## Density, mean nearest-neighbour distance and density of states near the Fermi level of crystals of four elements, calculated values

The table below gives the density, mean nearest-neighbour distance and density of states near the Fermi level of 12 crystals of four elements, as calculated with LDA in SIESTA. The column of mean atomic mass is derived from the chemical formulae rather than from the calculations.

| crystal | structure | density (g/cm³) | mean atomic mass (u) | mean nearest-neighbour distance (Å) | DOS within 0.2 eV of the Fermi level (states/eV per atom) |
|---|---|---|---|---|---|
| NbSnPb2O6 | P4/mmm | 8.9 | 72.2 | 2.1741 | 0.34 |
| AlBSbAs | Pmm2 | 4.8 | 58.6 | 2.2820 | 0.04 |
| In4SbPN2 | Cm | 6.1 | 80.0 | 2.2882 | 0.20 |
| ReMoP2Cl2 | P-6m2 | 7.2 | 69.2 | 2.4854 | 0.82 |
| Al2B2PN3 | Cm | 2.9 | 18.6 | 1.6113 | 0.12 |
| InBSbN | R3m | 6.4 | 65.3 | 1.8843 | 0.12 |
| Al3Ga2AsN4 | Imm2 | 4.7 | 35.1 | 1.9678 | 0.12 |
| Al4AgPtRu2 | R-3m | 9.3 | 76.6 | 2.5780 | 0.57 |
| AlPd3Bi2I2 | I-4m2 | 8.8 | 127.3 | 2.8194 | 0.40 |
| PtIrSiGe | Pmn2_1 | 13.6 | 122.0 | 2.4295 | 0.15 |
| TaNb3As2N2 | Pmm2 | 9.7 | 79.7 | 2.3723 | 0.24 |
| Co4NiCu2Pt | P2/m | 11.6 | 77.1 | 2.4445 | 1.20 |

A tendency is apparent: the mean nearest-neighbour distance is mostly larger in those crystals where the density of states near the Fermi level is higher. Compare NbSnPb2O6 and PtIrSiGe: the density of states near the Fermi level is higher for NbSnPb2O6 (0.34 states/eV per atom against 0.15 states/eV per atom), whereas the mean nearest-neighbour distance of NbSnPb2O6 is smaller (2.1741 Å against 2.4295 Å). This does not follow the tendency. At the upper end of the range in mean nearest-neighbour distance stands AlPd3Bi2I2, with 2.8194 Å. At the lower end stands Al2B2PN3, with 1.6113 Å.